Computed surface energy and mean nearest-neighbour distance of films with (10-10) faces

We calculated surface energy and mean nearest-neighbour distance for 10 films with (10-10) faces. The method was PET-OMAD-S. The program was UPET 0.3.1. The results are listed below.

| crystal | crystal structure | film | surface energy (J/m²) | mean nearest-neighbour distance (Å) |
|---|---|---|---|---|
| PtSb(10-10) | NiAs type | 7.3 Å | 0.67 | 2.705 |
| Zn(10-10) | hcp | 13.8 Å | 0.76 | 2.617 |
| Ru(10-10) | hcp | 4.6 Å | 3.09 | 2.561 |
| Pd2Si(10-10) | P-62m | 11.1 Å | 1.69 | 2.420 |
| ZnS(10-10) | P6_3mc | 11.1 Å | 0.86 | 2.239 |
| YF3(10-10) | P-3m1 | 13.6 Å | 0.38 | 2.203 |
| LuF3(10-10) | P-3m1 | 10.1 Å | 0.34 | 2.199 |
| Mo2C(10-10) | P-31m | 9.0 Å | 3.34 | 2.058 |
| WN(10-10) | wurtzite | 7.6 Å | 1.55 | 1.981 |
| MgO(10-10) | wurtzite | 5.7 Å | 1.37 | 1.900 |

No clear trend links mean nearest-neighbour distance and surface energy in these data. The surface energy ranges from 0.34 J/m² for LuF3(10-10) to 3.34 J/m² for Mo2C(10-10).